## Calculated minimum direct gap, effective hole mass and effective electron mass of crystals of three elements

Listed here are 13 crystals of three elements together with their minimum direct gap, effective hole mass and effective electron mass, each obtained from an LDA calculation in Quantum ESPRESSO 7.5. Structural relaxation had been done earlier, with PBEsol.

\begin{tabular}{lrrrr}
\hline
crystal & structure & minimum direct gap (eV) & hole mass (mₑ) & electron mass (mₑ) \\
\hline
LiBC & P6\_3/mmc & 1.33 & 0.611 & 0.2 \\
YBO3 & cubic perovskite & 3.84 & 0.704 & 0.6 \\
YAlN2 & R-3m & 2.01 & 0.461 & 0.3 \\
YNbO4 & P2/c & 3.71 & 1.712 & 1.9 \\
Sc5AlN6 & Cm & 1.45 & 0.366 & 0.4 \\
Al5As3P2 & R3m & 2.00 & 0.273 & 0.3 \\
ScInO3 & Cm & 2.81 & 3.037 & 0.4 \\
Sc2AlN3 & R3 & 2.07 & 0.459 & 0.6 \\
LiGaC & P6\_3/mmc & 1.74 & 0.367 & 0.3 \\
HfSiC2 & P3m1 & 1.30 & 0.917 & 0.3 \\
Al2AsP & R3m & 2.06 & 0.269 & 0.3 \\
GaInO3 & P6\_3/mmc & 1.74 & 1.568 & 0.2 \\
KLaSe2 & R-3m & 2.45 & 0.586 & 0.6 \\
\hline
\end{tabular}

In general, the effective electron mass tends to be larger where the minimum direct gap is larger, though not in every case. Not every pair follows the pattern. For YAlN2 and Sc5AlN6, the minimum direct gaps are 2.01 eV and 1.45 eV, so YAlN2 has the larger minimum direct gap, yet the effective electron masses are 0.3 mₑ and 0.4 mₑ, and the effective electron mass of YAlN2 is the smaller one. A further case of this kind is GaInO3 compared with HfSiC2. Although GaInO3 has the larger minimum direct gap of the two, at 1.74 eV against 1.30 eV, its effective electron mass is smaller, at 0.2 mₑ against 0.3 mₑ.